7 crystals of space group I4_1/a with their band gaps, calculated with WC in GPAW. Prior structure relaxation: PBEsol. Mean atomic mass: from the formula, not from the calculations.

```
crystal  mean atomic mass (u)  band gap (eV)
BiVO4                      54          1.970
NaIO4                      36          2.085
MoPbO4                     61          2.450
BiAsO4                     58          2.691
WPbO4                      76          3.018
BiPO4                      51          3.520
ZrSiO4                     31          4.238
```

Between mean atomic mass and band gap there is no clear trend in these data. WC band gaps typically fall short of measured ones.